Formation energy, degree of spin polarisation near the Fermi level and maximum atomic spin moment for crystals of space group P-6

Calculated values of formation energy, degree of spin polarisation near the Fermi level and maximum atomic spin moment for 8 crystals of space group P-6 follow. Method: PBE. Program: VASP. Calculations of this kind say nothing about synthesis. Some of the crystals listed exist only on paper.

```
crystal      formation energy (eV/atom)  degree of spin polarisation (%)  max. spin moment of an atom (μB)
Ta2CrN3                          -0.778                             71.5                               1.5
Mn3Ni3AsP2                       -0.467                             42.5                               2.5
Ca2CuS3                          -1.081                             38.2                               0.3
Mn3Ni3SbP2                       -0.357                             37.5                               2.5
Mn6AlBSb                         -0.039                             32.7                               2.5
Mn3Cu3SbP2                       -0.044                             17.2                               2.9
Mn3Ni3BiP2                       -0.235                             11.0                               2.9
Pd3Ru3Si2Ge                      -0.330                              1.1                               0.3
```

In most cases, the formation energy is lower where the degree of spin polarisation near the Fermi level is higher. Mn6AlBSb has a higher degree of spin polarisation near the Fermi level than Pd3Ru3Si2Ge (32.7 % against 1.1 %). Its formation energy is nevertheless higher: -0.039 eV/atom against -0.330 eV/atom. Along Mn3Ni3AsP2 42.5 %, Mn3Ni3SbP2 37.5 %, Mn3Ni3BiP2 11.0 %, one element moves down its group and the degree of spin polarisation near the Fermi level drops each time. Ca2CuS3 and Mn3Ni3SbP2 have nearly the same degree of spin polarisation near the Fermi level (38.2 % and 37.5 %) but clearly different formation energy (-1.081 eV/atom and -0.357 eV/atom).